Calculated density of states near the Fermi level and work function for 10 films with (100) faces that contain silver follow. Method: PBE, program: GPAW 26.7.0.

| crystal | crystal structure | film | DOS within 0.2 eV of the Fermi level (states/eV per atom) | work function (eV) |
|---|---|---|---|---|
| Hf4InAg(100) | C2/m | 11.6 Å | 1.28 | 3.9 |
| Y3Ag2(100) | P4/mbm | 4.2 Å | 1.44 | 3.3 |
| InAg3Sn2(100) | – | 7 Å, Sn at the surface | 0.58 | 4.2 |
| Ag3Sn(100) | – | 7 Å, Ag at the surface | 0.32 | 4.4 |
| ScAgAu(100) | – | 7 Å, Au at the surface | 0.77 | 3.8 |
| CuAgAu2Sn2(100) | Immm | 8.0 Å | 0.36 | 4.3 |
| Ti5Al9Ag6(100) | – | 10 Å, Ag at the surface | 0.75 | 4.1 |
| Ga2InAg3(100) | – | 7 Å, Ga at the surface | 0.38 | 4.3 |
| NiCuAgSn(100) | Pmn2_1 | 4.5 Å | 0.56 | 4.3 |
| Ag(100) | C2/m | 10.3 Å | 0.28 | 4.2 |

Crystals with a larger work function mostly have a lower density of states near the Fermi level. Compare Ga2InAg3(100) and Ag(100): work function is 4.3 eV and 4.2 eV, density of states near the Fermi level is 0.38 states/eV per atom and 0.28 states/eV per atom. So Ga2InAg3(100) has the larger work function but the higher density of states near the Fermi level. Of all entries, Ag3Sn(100) shows the largest work function (4.4 eV) and Y3Ag2(100) the smallest (3.3 eV).